Films with (11-20) faces, with ionisation energy and band gap

This table holds calculated ionisation energy and band gap for 14 films with (11-20) faces. The method is PBE0@PBE, and the program is GPAW. The crystal structures were relaxed beforehand with PBEsol, a different method from the one used here.

```
crystal         crystal structure    film  ionisation energy (eV)  band gap (eV)
Cd2TeSe(11-20)               P3m1   6.7 Å                    6.46           3.14
InAlN2(11-20)                P3m1   8.3 Å                    6.50           2.79
Cd2PI(11-20)                 P3m1   8.7 Å                    6.09           2.79
NaSbTe2(11-20)               R-3m   6.5 Å                    4.84           1.10
MgCdS2(11-20)                P3m1   4.1 Å                    7.55           4.64
Al2GaP3(11-20)               P3m1   3.9 Å                    6.71           3.53
AlInS3(11-20)                 R3c  12.6 Å                    7.16           2.73
ZnHgSeS(11-20)                R3m   6.1 Å                    6.67           2.94
Ga2AsP(11-20)                P3m1   3.9 Å                    6.44           3.30
Mg3P2(11-20)                P-3m1  10.3 Å                    5.13           2.15
SnPbSeS(11-20)                R3m   4.2 Å                    5.45           2.57
AlInP2(11-20)                 R3m   8.0 Å                    6.30           2.76
In2AsP(11-20)                P3m1   8.4 Å                    5.93           2.55
Zn2SeS(11-20)                 R3m   3.9 Å                    7.07           4.44
```

The ionisation energy ranges from 4.84 eV for NaSbTe2(11-20) up to 7.55 eV for MgCdS2(11-20). Crystals with a higher ionisation energy mostly have a larger band gap too. AlInS3(11-20) and Ga2AsP(11-20) go against this. AlInS3(11-20) has the higher ionisation energy, 7.16 eV to 6.44 eV, while its band gap of 2.73 eV is smaller than the 3.30 eV of Ga2AsP(11-20). Split the table: 5 crystals contain sulfur. Their mean ionisation energy is 6.78 eV, against 6.04 eV for the rest. AlInS3(11-20) and Zn2SeS(11-20) have nearly the same ionisation energy, 7.16 eV and 7.07 eV, but clearly different band gaps: 2.73 eV against 4.44 eV.